For 10 crystals of three elements, the band gaps were calculated with G0W0@PBEsol using VASP 6.6.1, and the results are given below. Before these calculations, the structures had been relaxed with r2SCAN. Unlike the other columns, the mean atomic mass was obtained from the formula alone.

```
crystal  structure  band gap (eV)  mean atomic mass (u)
LaNbSe4     I4_1/a           1.66                  91.3
K2SeBr6      Fm-3m           2.91                  70.7
ZrSnS4       P-4m2           1.79                  56.4
GaInS3         R3c           0.92                  56.1
HfPN3         Amm2           2.02                  50.3
LiTaO3         R3c           5.55                  47.2
SnSiO4          Pc           5.15                  35.1
Al3InN4         Cm           3.62                  31.5
LiNbO3         R3c           5.18                  29.6
AlB2N3      Cmc2_1           5.96                  15.1
```

A higher mean atomic mass generally went together with a smaller band gap. K2SeBr6 was an exception when compared with GaInS3. Its mean atomic mass was higher, 70.7 u against 56.1 u, and yet its band gap was larger, 2.91 eV against 0.92 eV. Of all entries, the band gap of AlB2N3 was largest (5.96 eV), and that of GaInS3 was smallest (0.92 eV).